**Results for crystals that contain thallium: formation energy, transverse speed of sound and longitudinal speed of sound**

Using UPET 0.3.1 at the PET-MAD-S 1.6 level, we obtain the formation energy, transverse speed of sound and longitudinal speed of sound of 19 crystals that contain thallium, listed in the table.

| crystal | structure | formation energy (eV/atom) | transverse speed of sound (km/s) | longitudinal speed of sound (km/s) |
|---|---|---|---|---|
| Lu2ScTl9 | P-3m1 | -0.183 | 0.957 | 2.32 |
| Tl3AsSeS2 | Cm | -0.414 | 1.004 | 1.98 |
| SrTl2PbI6 | C2/m | -1.283 | 1.076 | 2.08 |
| Tl2BrCl | P4/mmm | -1.140 | 1.097 | 2.18 |
| TlCdI3 | Cmcm | -0.879 | 1.172 | 2.24 |
| TlCdAg2 | Pmm2 | 0.058 | 1.175 | 2.60 |
| TlCl | CsCl type | -1.202 | 1.239 | 2.38 |
| TiTl2CdTe4 | I-42m | -0.584 | 1.280 | 2.35 |
| TlGeI3 | Cmcm | -0.632 | 1.281 | 2.34 |
| TlAgSe2 | I-42d | -0.256 | 1.289 | 3.03 |
| CsTlF2 | P4/mmm | -2.340 | 1.367 | 2.69 |
| HfTl2As2S6 | P-3 | -0.779 | 1.647 | 3.07 |
| Li3TlTe3 | Pm-3m | -0.630 | 1.654 | 3.06 |
| KTiTlF6 | P3m1 | -3.297 | 1.738 | 3.35 |
| Tl4C3 | R-3m | 1.490 | 1.845 | 3.34 |
| GaIn3Tl4C6 | Pm | 1.176 | 1.994 | 3.83 |
| In3TlAs3P | Amm2 | -0.258 | 2.030 | 3.87 |
| GaTlAsP | R3m | -0.107 | 2.139 | 3.93 |
| RbMg2TlF6 | P4/mmm | -3.333 | 2.882 | 4.89 |

Comparing the formation energy with the longitudinal speed of sound, we see no consistent pattern. The formation energy barely separates KTiTlF6 (-3.297 eV/atom) from RbMg2TlF6 (-3.333 eV/atom), while the longitudinal speed of sound does: 3.35 km/s against 4.89 km/s. The largest value of the formation energy belongs to Tl4C3 (1.490 eV/atom) and the smallest to RbMg2TlF6 (-3.333 eV/atom). Grouping the 3 crystals that contain fluorine gives a mean formation energy of -2.990 eV/atom. Outside this group the mean is -0.351 eV/atom.